I ran r2SCAN calculations in the unnamed plane-wave code for 14 crystals of space group P4mm, and the table gives the resulting c-axis phonon-limited resistivity at 300 K, electron mean free path at 300 K, lattice parameter a and formation energy.

| crystal | c-axis phonon-limited resistivity at 300 K (μΩ cm) | electron mean free path at 300 K (nm) | a (Å) | formation energy (eV/atom) |
|---|---|---|---|---|
| AlCu2Ag | 5.86 | 16 | 2.98 | −0.0580 |
| Al3NiAgIr | 9.84 | 20 | 2.92 | −0.5741 |
| WMoSi3Ge | 10.63 | 44 | 3.23 | −0.2794 |
| TiTaRe2 | 12.09 | 12 | 3.14 | −0.2549 |
| Ni2Pt2SiGe | 12.59 | 28 | 3.59 | −0.5133 |
| Ta2Si3Ge | 13.53 | 13 | 3.29 | −0.3030 |
| TaAlCuAg | 15.37 | 14 | 2.86 | −0.0674 |
| NbAlCuAg | 15.78 | 14 | 2.86 | −0.1159 |
| Nb2W2CN | 39.55 | 7 | 3.14 | −0.6167 |
| TaAl3Rh2 | 47.31 | 9 | 2.99 | −0.7297 |
| TiTaV2Ge2 | 48.22 | 8 | 3.57 | −0.5481 |
| HfTaV2Ge2 | 53.09 | 8 | 3.63 | −0.5685 |
| ZrTaV2Ge2 | 55.46 | 7 | 3.64 | −0.5926 |
| TiAlWMo | 59.26 | 8 | 3.23 | −0.2199 |

On the whole, the electron mean free path at 300 K runs against the c-axis phonon-limited resistivity at 300 K: where the c-axis phonon-limited resistivity at 300 K is higher, the electron mean free path at 300 K is usually shorter. This does not hold for TaAlCuAg and TiTaRe2. Although the c-axis phonon-limited resistivity at 300 K of TaAlCuAg is higher (15.37 μΩ cm compared with 12.09 μΩ cm), its electron mean free path at 300 K is longer (14 nm compared with 12 nm). For TiTaV2Ge2 8 nm, ZrTaV2Ge2 7 nm, HfTaV2Ge2 8 nm, with one element exchanged down the periodic table, the electron mean free path at 300 K is not monotonic.

Calculations of this kind do not establish whether all of these crystals can actually be made, and some of them exist only on paper.